**Crystals that contain oxygen: calculated refractive index at 193 nm, median optical transition energy, refractive index at 589 nm and minimum direct gap**

For this part of the work we calculated the refractive index at 193 nm, median optical transition energy, refractive index at 589 nm and minimum direct gap of 10 crystals that contain oxygen, using mBJ as implemented in VASP 6.6.1, and the results are collected in the table below. All calculations start from structures that had previously been relaxed with HSE06.

| crystal | refractive index at 193 nm | median optical transition energy (eV) | refractive index at 589 nm | minimum direct gap (eV) |
|---|---|---|---|---|
| Sc2Ge2O7 (C2/m) | 2.42 | 10.1 | 1.76 | 5.9 |
| SrSnO3 (I4/mcm) | 2.06 | 10.7 | 1.84 | 3.5 |
| Ta2O5 (C2/m) | 2.03 | 9.4 | 1.78 | 4.7 |
| Mg5HgO6 (P-6m2) | 1.80 | 9.6 | 1.61 | 0.9 |
| Mg5CdO6 (P-6m2) | 1.76 | 12.6 | 1.60 | 3.4 |
| Mg5ZnO6 (P-6m2) | 1.73 | 13.2 | 1.57 | 4.6 |
| MgSiO3 (R-3) | 1.72 | 15.8 | 1.62 | 8.3 |
| GeCO4 (I-4) | 1.72 | 14.7 | 1.56 | 8.0 |
| SiGeO4 (I-4) | 1.49 | 15.7 | 1.41 | 7.8 |
| Rb2KNb3O9 (P3m1) | 1.05 | 7.5 | 2.21 | 3.6 |

Among these crystals, MgSiO3 has the highest median optical transition energy, at 15.8 eV, while Rb2KNb3O9 has the lowest, at 7.5 eV. There is a general tendency for the median optical transition energy to be lower where the refractive index at 589 nm is higher, even if not every crystal follows it. This tendency does not hold everywhere. MgSiO3 has a higher refractive index at 589 nm than Mg5ZnO6 (1.62 against 1.57), yet its median optical transition energy of 15.8 eV is higher than the 13.2 eV of Mg5ZnO6. Likewise, SrSnO3 does not follow the pattern when set beside Mg5HgO6. Its refractive index at 589 nm is higher (1.84 compared with 1.61), while its median optical transition energy is higher (10.7 eV compared with 9.6 eV). Although the refractive index at 589 nm of Mg5HgO6 (1.61) is very close to that of MgSiO3 (1.62), the two differ clearly in median optical transition energy, with 9.6 eV against 15.8 eV. Along Mg5ZnO6 13.2 eV, Mg5CdO6 12.6 eV, Mg5HgO6 9.6 eV, where only one element is replaced by the next one down its group, each step brings a drop in the median optical transition energy.